Calculated minimum direct gaps of crystals that contain titanium

We calculated the minimum direct gaps for 8 crystals that contain titanium and collected the results in the table below. The method was rSCAN, and the program was Quantum ESPRESSO. As a first step, done beforehand, the crystal structures had been relaxed with PBE. The mean atomic mass in the table was not a result of the calculations. It followed directly from the chemical formula.

```
crystal              minimum direct gap (eV)  mean atomic mass (u)
Rb3TiF7 (P4/mbm)                        3.72                    40
BaTiO3 (R3m)                            3.53                    47
Y2Ti2O7 (Fd-3m)                         3.40                    35
BaTiO3 (Amm2)                           3.40                    47
HfTiO4 (Pc)                             3.40                    48
Hf3TiO8 (Amm2)                          3.29                    59
ZrTiO4 (P-4m2)                          2.93                    34
Ba2SrZrTi2O9 (Cmmm)                     2.67                    46
```

We also compared the mean atomic mass with the minimum direct gap, but in this table the two showed no clear relation.